For 10 films with (001) faces, we calculated the band gap, surface energy and ionisation energy with PBEsol, using VASP, and the results are collected in the table below.

\begin{tabular}{lrrrrr}
\hline
crystal & crystal structure & film & band gap (eV) & surface energy (J/m²) & ionisation energy (eV) \\
\hline
RbCl(001) & rock salt & 16.4 Å & 4.8 & 0.1 & 6.1 \\
KHgSe(001) & C2/m & 7.2 Å & 0.9 & 0.2 & 3.3 \\
InI(001) & Cmcm & 14.1 Å & 1.5 & 0.2 & 5.1 \\
MgGeO2(001) & Pnma & 15.1 Å & 1.5 & 0.5 & 5.3 \\
Na3AlP2(001) & Ibam & 6.7 Å & 0.9 & 0.6 & 4.0 \\
LaNbO4(001) & I4\_1/a & 5.8 Å & 4.2 & 0.7 & 6.8 \\
Sr2TiO4(001) & I4/mmm & 6.3 Å & 1.9 & 0.7 & 4.1 \\
TiGeO4(001) & P-42\_1m & 5.9 Å & 2.9 & 1.1 & 7.9 \\
ZnWO4(001) & P2/c & 9.8 Å & 2.8 & 1.1 & 7.8 \\
LiMgN(001) & Pnma & 7.5 Å & 0.2 & 1.9 & 2.8 \\
\hline
\end{tabular}

Crystals with a larger band gap tend to have a higher ionisation energy as well. The trend does not hold for RbCl(001) and TiGeO4(001). Although the band gap of RbCl(001), 4.8 eV, is larger than that of TiGeO4(001), 2.9 eV, its ionisation energy is lower, at 6.1 eV against 7.9 eV. The largest band gap in the table belongs to RbCl(001) (4.8 eV), and the smallest belongs to LiMgN(001) (0.2 eV).